The following table summarises band gaps for 12 crystals that contain cadmium. The values were computed in GPAW at the HSE06@PBE level. Relaxation of the structures had been carried out beforehand with r2SCAN. Mean atomic masses are given for reference and were obtained from the formulae, not from the calculations.

| crystal | structure | band gap (eV) | mean atomic mass (u) |
|---|---|---|---|
| CdCl2 | rutile | 3.8 | 61.1 |
| Mg2ZnCd3Te6 | C222 | 2.0 | 101.4 |
| MgZnCd2Te4 | Cm | 1.8 | 103.1 |
| Al2CdSe4 | I-4 | 3.0 | 68.9 |
| CsCdBrCl2 | P4/mmm | 2.4 | 79.2 |
| MgCdS2 | R-3m | 2.4 | 50.2 |
| In2CdS4 | I-42m | 2.3 | 67.2 |
| MgCdWGeO6 | R3 | 2.8 | 48.9 |
| CdPbSe2 | P3m1 | 1.5 | 119.4 |
| Zn2CdHg2S5 | Imm2 | 1.5 | 80.5 |
| Mg3Zn5CdSe9 | P31m | 2.4 | 67.9 |
| Cd3SeS2 | Cmc2_1 | 1.8 | 80.1 |

Averaged over the 4 crystals that contain zinc, the band gap is 1.9 eV. For the remaining crystals the average is 2.5 eV. A higher mean atomic mass mostly goes with a smaller band gap. The tendency does not hold for Al2CdSe4 compared with MgCdS2. With mean atomic mass values of 68.9 u and 50.2 u, their band gaps are 3.0 eV and 2.4 eV, so the band gap of Al2CdSe4 is larger.